Calculated transverse speed of sound and elastic constant C11 of crystals of space group P6/mmm

This page gathers transverse speed of sound and elastic constant C11 for 6 crystals of space group P6/mmm. None of these numbers are measured. They come from HSE06 calculations run in the unnamed plane-wave code.

| crystal | transverse speed of sound (km/s) | C11 (GPa) |
|---|---|---|
| CoSn | 3.11 | 265.8 |
| TiCu2 | 2.88 | 249.9 |
| Cu2Mo | 2.97 | 313.4 |
| CdRe3Ge2 | 2.69 | 388.7 |
| IrSn | 2.61 | 319.6 |
| TaCu2 | 2.63 | 313.8 |

If you compare pairs of crystals, the one with the higher transverse speed of sound mostly has the lower elastic constant C11. Compare CoSn with TiCu2: CoSn has a higher transverse speed of sound (3.11 km/s versus 2.88 km/s), and still its elastic constant C11 of 265.8 GPa is higher than the 249.9 GPa of TiCu2.